# Computed Fermi velocities of crystals of space group P4/nmm

The values of Fermi velocities in the table come from PBEsol calculations in FLEUR on 12 crystals of space group P4/nmm. Unlike the other columns, the mean atomic mass depends only on the formula.

```
crystal,mean atomic mass (u),mean Fermi velocity (×10⁵ m/s)
TiRu,74.5,3.29
TiNi,53.3,2.06
NiPd,82.6,2.69
NiCu,61.1,2.63
TiAu,122.4,4.25
TiAg,77.9,4.16
CuW,123.7,3.99
TiCd,80.1,3.59
HfAg,143.2,4.79
ZrS,61.6,5.66
TiCo,53.4,2.08
LiZr,49.1,2.54
```

Crystals with a higher Fermi velocity mostly have a higher mean atomic mass as well. An exception is ZrS, whose Fermi velocity of 5.66 ×10⁵ m/s is higher than that of NiPd (2.69 ×10⁵ m/s), while its mean atomic mass, 61.6 u, is lower than that of NiPd, 82.6 u.